# Calculated distance to the site's neighbours and change in volume per atom for point defects in crystals that contain aluminium

The table covers 18 point defects in crystals that contain aluminium. For each one it lists the distance to the site's neighbours and change in volume per atom, as calculated in MACE 0.3.16 with MACE-MPA-0.

\begin{tabular}{lrrrr}
\hline
crystal & crystal structure & defect & mean distance to neighbours (Å) & change in volume (\%) \\
\hline
Ga3AlN4 & Cm & Fe-doped, cell of 32 atoms & 2.00 & 0.327 \\
AlP & zinc blende & 3.7\% Te & 2.65 & 1.268 \\
CaAl2Si2 & P-3m1 & Fe-doped, cell of 30 atoms & 2.39 & -1.034 \\
NaAlSi & P4/nmm & Zn-doped, cell of 24 atoms & 2.59 & 0.486 \\
Al5Mo & P6\_322 & Mn-doped, cell of 36 atoms & 2.76 & -0.328 \\
Al2In2AsN3 & Pm & Ge-doped, cell of 32 atoms & 2.50 & -0.061 \\
ScAl2N3 & Cm & 8.33\% C & 2.01 & 0.927 \\
Al3SbAs2 & I-4m2 & Ge-doped, cell of 30 atoms & 2.52 & 0.043 \\
Al2Cu & I4/mcm & Li-doped, cell of 24 atoms & 2.57 & 0.470 \\
Al3Ru2 & I4/mmm & Sn-doped, cell of 25 atoms & 2.86 & 1.613 \\
CrAl3O6 & R3 & Sn-doped, cell of 40 atoms & 2.08 & 3.198 \\
AlInCdO4 & R3m & N-doped, cell of 28 atoms & 1.91 & 0.430 \\
AlGa5N6 & P31m & 5.56\% C & 1.95 & 0.545 \\
AlCuRu & half-Heusler & Zn-doped, cell of 24 atoms & 2.44 & 0.091 \\
ScAlGa2O6 & R3 & Hf-doped, cell of 40 atoms & 2.09 & 0.573 \\
AlCuHg2S4 & I-4 & Bi-doped, cell of 40 atoms & 2.76 & 1.177 \\
AlGaInAs3 & P3m1 & 12.5\% Zn & 2.51 & 0.473 \\
AlTlAsP & Pmm2 & Si-doped, cell of 32 atoms & 2.53 & 0.599 \\
\hline
\end{tabular}

For this set of crystals, distance to the site's neighbours and change in volume per atom appear to be unrelated. Sn-doped CrAl3O6 and Hf-doped ScAlGa2O6 have nearly the same distance to the site's neighbours, 2.08 Å and 2.09 Å, but clearly different changes in volume per atom: 3.198 % and 0.573 %. The 3 crystals that contain oxygen have a mean change in volume per atom of 1.400 %. For the others the mean is 0.440 %. If we sort the table by change in volume per atom, Sn-doped CrAl3O6 comes out on top with 3.198 % and Fe-doped CaAl2Si2 at the bottom with -1.034 %.